The table below lists the density of states near the Fermi level and net spin moment per atom of 6 films with (110) faces that contain silicon, calculated with r2SCAN in VASP. All structures used here were relaxed beforehand with PBE.

| crystal | crystal structure | film | DOS within 0.2 eV of the Fermi level (states/eV per atom) | net moment per atom (μB) |
|---|---|---|---|---|
| TiV3Co3Si2(110) | – | 12 Å, Ti at the surface | 0.35 | 0.131 |
| V3GaCo3Si2(110) | – | 12 Å, Ga at the surface | 0.36 | 0.308 |
| CoMoSi(110) | half-Heusler | 3.9 Å | 0.51 | 0.281 |
| FeRu2Si(110) | Heusler | 8.3 Å | 0.73 | 1.010 |
| NiMoSi(110) | half-Heusler | 9.9 Å | 0.76 | 0.382 |
| Mn3Si(110) | Fm-3m | 8.0 Å | 0.85 | 1.938 |

The largest net spin moment per atom in the table is that of Mn3Si(110), at 1.938 μB, whereas TiV3Co3Si2(110), at 0.131 μB, has the smallest. In general, a larger net spin moment per atom is accompanied by a higher density of states near the Fermi level. One departure from the trend involves V3GaCo3Si2(110) and CoMoSi(110): V3GaCo3Si2(110) has the larger net spin moment per atom of the two (0.308 μB versus 0.281 μB) but the lower density of states near the Fermi level (0.36 states/eV per atom versus 0.51 states/eV per atom).